### Computed degree of spin polarisation near the Fermi level and density of crystals that contain chromium

The degree of spin polarisation near the Fermi level and density shown here were obtained from PBE calculations in GPAW for 11 crystals that contain chromium. It should be kept in mind that calculations of this kind cannot tell whether every one of these crystals can be made. Some have only been proposed on paper.

<table>
<tr><th>crystal</th><th>structure</th><th>degree of spin polarisation (%)</th><th>density (g/cm³)</th></tr>
<tr><td>ZrCrF6</td><td>Fm-3m</td><td>100.00</td><td>3.1</td></tr>
<tr><td>CrSi</td><td>P6_3/mmc</td><td>42.89</td><td>3.8</td></tr>
<tr><td>Li2CrTe2</td><td>P-4m2</td><td>100.00</td><td>4.0</td></tr>
<tr><td>CrCuF4</td><td>Cmmm</td><td>98.74</td><td>4.1</td></tr>
<tr><td>MnCrTl2Cl6</td><td>P4/mmm</td><td>96.62</td><td>4.8</td></tr>
<tr><td>MnCrTe2</td><td>R3m</td><td>85.07</td><td>4.8</td></tr>
<tr><td>CrAgWS4</td><td>P2/m</td><td>41.51</td><td>5.5</td></tr>
<tr><td>BaCr2As2</td><td>I4/mmm</td><td>25.00</td><td>6.0</td></tr>
<tr><td>CrFeBP</td><td>Pmn2_1</td><td>35.06</td><td>6.3</td></tr>
<tr><td>CrAuSe2</td><td>P-3m1</td><td>40.83</td><td>8.4</td></tr>
<tr><td>CrFeNiPt</td><td>P4mm</td><td>11.62</td><td>11.9</td></tr>
</table>

I found that a higher density usually went together with a lower degree of spin polarisation near the Fermi level. An exception to this was CrCuF4: its density (4.1 g/cm³) was higher than that of CrSi (3.8 g/cm³), but its degree of spin polarisation near the Fermi level (98.74 %) was higher than that of CrSi (42.89 %).